The table holds calculated density, mean nearest-neighbour distance and band gap of 6 crystals of space group P6_3/mmc. Method: vdW-DF. Program: SIESTA. The mean atomic mass comes from the formula, not from the calculations.

| crystal | density (g/cm³) | mean nearest-neighbour distance (Å) | mean atomic mass (u) | band gap (eV) |
|---|---|---|---|---|
| YCuO2 | 4.701 | 1.99 | 46.1 | 2.609 |
| CuScO2 | 4.313 | 1.95 | 35.1 | 2.424 |
| AlCuO2 | 4.792 | 1.92 | 30.6 | 1.787 |
| GaCuO2 | 5.743 | 1.94 | 41.3 | 0.679 |
| NaAuTe | 6.809 | 3.02 | 115.9 | 0.000 |
| MnZn3 | 7.099 | 2.72 | 62.8 | 0.000 |

The mean nearest-neighbour distance is largest for NaAuTe (3.02 Å) and smallest for AlCuO2 (1.92 Å). Sorted by mean nearest-neighbour distance, the crystals show a mostly rising mean atomic mass. A crystal with a larger mean nearest-neighbour distance usually has a higher mean atomic mass. CuScO2 does not follow this. Its mean nearest-neighbour distance is larger than that of GaCuO2, 1.95 Å against 1.94 Å. Yet its mean atomic mass is lower: 35.1 u against 41.3 u.